### Results for point defects in crystals that contain aluminium: distance to the site's neighbours and density of states near the Fermi level

For 10 point defects in crystals that contain aluminium, the distance to the site's neighbours and density of states near the Fermi level were calculated with PBEsol. The calculations were performed with the unnamed code, and the results are collected in the table.

| crystal | crystal structure | defect | mean distance to neighbours (Å) | DOS within 0.4 eV of the Fermi level (states/eV per atom) |
|---|---|---|---|---|
| Al4Ga3As4N3 | Imm2 | 12.5% Si | 2.3857 | 0.16 |
| NbAl3 | I4/mmm | 2.08% In | 2.8668 | 0.18 |
| AlPt | P2_13 | Mn-doped, cell of 32 atoms | 2.6495 | 0.24 |
| ZrAl3 | I4/mmm | Ta-doped, cell of 32 atoms | 2.8566 | 0.28 |
| Al2NiO4 | spinel | Li-doped, cell of 28 atoms | 1.9412 | 0.29 |
| ThAl8Pd4 | I4/mmm | Fe-doped, cell of 26 atoms | 2.5959 | 0.39 |
| Ti2AlC | P6_3/mmc | 5.56% Sn | 2.9972 | 0.40 |
| Al | Immm | Nb-doped, cell of 48 atoms | 2.8104 | 0.43 |
| TiV7Al4C4 | Pm | 7.14% Nb | 2.1134 | 0.52 |
| AlRu | CsCl type | 6.25% Sb | 2.6076 | 0.71 |

With 2.9972 Å, Ti2AlC with 5.56% Sn has the largest distance to the site's neighbours of all crystals in the table, whereas the distance to the site's neighbours of Li-doped Al2NiO4 is smallest, at 1.9412 Å. A systematic dependence of the distance to the site's neighbours on the density of states near the Fermi level cannot be identified from these data.